Results for crystals that contain niobium: minimum optical phonon frequency and effective electron mass

Listed below are 7 crystals that contain niobium together with their minimum optical phonon frequency and effective electron mass. Each value comes from a calculation with PBE in Quantum ESPRESSO.

| crystal | structure | min. optical phonon at Γ (cm⁻¹) | electron mass (mₑ) |
|---|---|---|---|
| KNbS3 | R3m | 86.23 | 0.428 |
| NaLiNb2Se6 | R3 | 38.86 | 0.493 |
| NbAlO4 | Cmmm | -93.93 | 0.864 |
| NbNO | I4_1md | 71.38 | 0.403 |
| TaNbN2 | Imm2 | 189.41 | 0.478 |
| CsNbO3 | R3m | 137.88 | 1.658 |
| NbTl3Se4 | I-43m | 26.88 | 1.213 |

No consistent pattern links the effective electron mass to the minimum optical phonon frequency here. The largest effective electron mass in the table belongs to CsNbO3 (1.658 mₑ), and the smallest belongs to NbNO (0.403 mₑ). For reading the phonon table: a negative frequency is an imaginary one, and its presence means that this form of the structure is not stable.